Calculated values (SevenNet-0+D3(BJ), SevenNet 0.13.0) of the formation energy, mean nearest-neighbour distance and density are tabulated for 12 crystals that contain lanthanum. Unlike the other columns, the mean atomic mass is fixed by the formula.

```
crystal                    formation energy (eV/atom)  mean atomic mass (u)  mean nearest-neighbour distance (Å)  density (g/cm³)
LaInO3 (cubic perovskite)                      -2.323                 60.35                               2.2469              7.0
La3YZr4O14 (R-3m)                              -3.545                 49.75                               2.1634              5.8
LaAl2SbO6 (R32)                                -2.768                 41.06                               1.9982              6.4
La3YAl4O12 (Im-3m)                             -3.429                 40.28                               2.0355              6.3
KLaTi2O6 (Pmm2)                                -3.179                 36.97                               2.0882              5.1
NaLaS2 (I4_1/amd)                              -1.979                 56.51                               2.8653              3.8
LaYO3 (P3m1)                                   -3.563                 55.16                               2.3337              6.1
LaAlO3 (I4/mcm)                                -3.463                 42.78                               2.0281              6.5
La3NbO7 (Cmcm)                                 -3.376                 56.51                               2.1683              6.3
LaYZr2O7 (Imma)                                -3.530                 47.48                               2.1582              5.7
BaLaScO4 (I4mm)                                -3.361                 55.03                               2.1941              6.0
LaY2Sc3O9 (Cm)                                 -3.554                 39.71                               2.1394              5.1
```

The largest mean nearest-neighbour distance in the table is found for NaLaS2 (2.8653 Å), the smallest for LaAl2SbO6 (1.9982 Å). Crystals with a higher mean atomic mass mostly have a larger mean nearest-neighbour distance as well. An exception is LaAl2SbO6: its mean atomic mass is higher than that of KLaTi2O6 (41.06 u against 36.97 u), yet its mean nearest-neighbour distance is smaller (1.9982 Å against 2.0882 Å).